The table lists the mean nearest-neighbour distance, layer spacing and energy above the bulk of 7 sheets that contain selenium, calculated with CHGNet 0.3.0+D3(BJ) in the chgnet package.

| crystal | form | mean nearest-neighbour distance (Å) | layer spacing (Å) | energy above the bulk (J/m²) |
|---|---|---|---|---|
| YGaSe3 | 2 layers | 2.5444 | 9.7789 | 0.31 |
| InSe | 3 layers | 2.6683 | 8.3976 | 0.38 |
| WSe2 | 3 layers | 2.5400 | 6.4445 | 0.54 |
| MoSe2 | 4 layers | 2.5332 | 6.3523 | 0.55 |
| MoSeS | 3 layers | 2.4502 | 6.2033 | 0.52 |
| HfSe2 | 4 layers | 2.6606 | 6.1112 | 0.46 |
| Hg3AsSe4I | 2 layers | 2.5867 | 5.1323 | 0.37 |

Of all the crystals listed, YGaSe3 has the largest layer spacing (9.7789 Å) and Hg3AsSe4I the smallest (5.1323 Å). No clear connection between energy above the bulk and layer spacing appears among the crystals listed.